**Films with (110) faces: work function and density of states near the Fermi level**

The table lists work function and density of states near the Fermi level for 11 films with (110) faces. All values were calculated with PBE in CP2K. These calculations start from structures relaxed with PBEsol.

<table>
<tr><th>crystal</th><th>crystal structure</th><th>film</th><th>work function (eV)</th><th>DOS within 0.2 eV of the Fermi level (states/eV per atom)</th></tr>
<tr><td>Ta2V(110)</td><td>I4/mmm</td><td>4.5 Å</td><td>4.7</td><td>1.55</td></tr>
<tr><td>ScZrCu2(110)</td><td>P4/mmm</td><td>4.5 Å</td><td>3.5</td><td>1.35</td></tr>
<tr><td>ScCd(110)</td><td>CsCl type</td><td>12.3 Å</td><td>3.8</td><td>1.22</td></tr>
<tr><td>TiIn(110)</td><td>P4/mmm</td><td>8.4 Å</td><td>4.1</td><td>1.21</td></tr>
<tr><td>ReTe2(110)</td><td>Pa-3</td><td>4.6 Å</td><td>4.4</td><td>0.80</td></tr>
<tr><td>TiAl2Ag(110)</td><td>P4/mmm</td><td>10.2 Å</td><td>4.2</td><td>0.64</td></tr>
<tr><td>RuO2(110)</td><td>Pa-3</td><td>5.1 Å</td><td>4.8</td><td>0.61</td></tr>
<tr><td>Li(110)</td><td>bcc</td><td>4.9 Å</td><td>3.4</td><td>0.51</td></tr>
<tr><td>Li2GaRh(110)</td><td>F-43m</td><td>4.2 Å</td><td>3.4</td><td>0.46</td></tr>
<tr><td>ZnAlPd(110)</td><td>half-Heusler</td><td>6.2 Å</td><td>4.2</td><td>0.36</td></tr>
<tr><td>Ti3SO5(110)</td><td>–</td><td>10 Å, S at the surface</td><td>5.7</td><td>0.15</td></tr>
</table>

Split the table in two. The 3 crystals that contain titanium have a mean work function of 4.7 eV. The rest have a mean of 4.0 eV. Work function does not tell us much about density of states near the Fermi level here. There is no clear pattern.